Lattice parameter a, Debye temperature and elastic constant C12 of crystals with the bcc structure

The table below lists the lattice parameter a, Debye temperature and elastic constant C12 of 7 crystals with the bcc structure, calculated with PET-OMAD-S in UPET.

```
crystal,a (Å),elastic Debye temperature (K),C12 (GPa)
Tl,3.848,76,33.12
Mo,3.130,401,175.31
Sb,3.730,159,59.61
Cr,2.811,517,155.38
W,3.155,329,222.52
Nb,3.274,207,122.96
Ta,3.281,160,163.36
```

At 517 K, the Debye temperature of Cr is the highest listed, whereas that of Tl, at 76 K, is the lowest. Sorted by lattice parameter a, the crystals line up in the reverse of their order by Debye temperature, and this holds for every one of them.